## Calculated lattice parameter a and bulk modulus for crystals of space group P6_3mc that contain carbon

Unnamed-code calculations with PBEsol gave the lattice parameter a and bulk modulus of the 18 crystals of space group P6_3mc that contain carbon set out in the table.

\begin{tabular}{lrr}
\hline
crystal & a (Å) & bulk modulus (GPa) \\
\hline
NbAlWC & 3.0397 & 205.57 \\
CuSeCN & 3.9849 & 48.13 \\
YAlCO & 3.4256 & 161.77 \\
SnC & 3.5564 & 135.36 \\
WSiC2 & 3.0860 & 235.16 \\
YGaCO & 3.4545 & 156.50 \\
TiSiC2 & 3.2217 & 186.74 \\
ZrTaAlC & 3.1604 & 168.19 \\
MoSiC2 & 3.0905 & 223.90 \\
YScCO & 3.5143 & 142.28 \\
TiAlWC & 2.9935 & 187.68 \\
NbSiC2 & 3.2017 & 200.78 \\
SiC & 3.0780 & 222.27 \\
GeSn2C & 3.8977 & 72.12 \\
VSiC2 & 3.0984 & 211.03 \\
TaAlMoC & 3.0430 & 203.77 \\
ScAuC & 3.7675 & 132.88 \\
Zr2Mo2SiC3 & 3.1739 & 238.58 \\
\hline
\end{tabular}

There is a general tendency in the table for a larger lattice parameter a to go with a lower bulk modulus, although it does not hold for every pair. It does not hold for Zr2Mo2SiC3 against TiAlWC: lattice parameter a 3.1739 Å against 2.9935 Å, but bulk modulus 238.58 GPa against 187.68 GPa, so the bulk modulus of Zr2Mo2SiC3 is higher. Bulk modulus runs from 48.13 GPa for CuSeCN up to 238.58 GPa for Zr2Mo2SiC3. The 7 crystals that contain silicon have a mean bulk modulus of 216.92 GPa, against 146.75 GPa for the others.